Calculation setup: r2SCAN, code VASP 6.6.1. The table gives band gap on the k-point mesh and net spin moment per atom for 15 crystals of three elements. The structures had been relaxed with PBE+U beforehand. A gap below 0.1 eV counts as zero. The average atomic mass column is taken from the chemical formula, not computed.

| crystal | structure | gap on the k-point mesh (eV) | net moment per atom (μB) | mean atomic mass (u) |
|---|---|---|---|---|
| CoAgF4 | P2_13 | 0.5 | 0.7 | 40.47 |
| MnAgF5 | Immm | 0.0 | 0.4 | 36.83 |
| Rb3CrO3 | P2_13 | 0.8 | 0.4 | 50.91 |
| Mn2Se3O9 | P6_3/m | 0.0 | 0.6 | 35.06 |
| Co2Os2O7 | Fd-3m | 0.0 | 0.3 | 55.48 |
| Mn3CoF8 | P-4 | 2.7 | 0.0 | 31.31 |
| V7MnO12 | R-3 | 0.0 | 0.9 | 30.18 |
| MgCo5F12 | Cmmm | 1.8 | 0.2 | 30.39 |
| Li3CrF6 | P-4n2 | 3.4 | 0.3 | 18.68 |
| MnTe2O6 | P2_1/c | 2.0 | 0.3 | 45.13 |
| CrBe2O4 | Pbam | 0.6 | 0.0 | 19.15 |
| KMn2O3 | R-3m | 0.0 | 1.3 | 32.83 |
| Mn4CrO8 | C2/m | 0.0 | 1.4 | 30.75 |
| InFe3O6 | C2/m | 1.0 | 0.0 | 37.83 |
| Tl2CoO4 | Cmcm | 0.0 | 0.4 | 75.96 |

Band gap on the k-point mesh and net spin moment per atom run against each other here: a larger band gap on the k-point mesh mostly comes with a smaller net spin moment per atom. Compare CoAgF4 with Co2Os2O7: band gap on the k-point mesh 0.5 eV against 0.0 eV, so CoAgF4 has the larger band gap on the k-point mesh. Its net spin moment per atom, 0.7 μB, is still larger than the 0.3 μB of Co2Os2O7.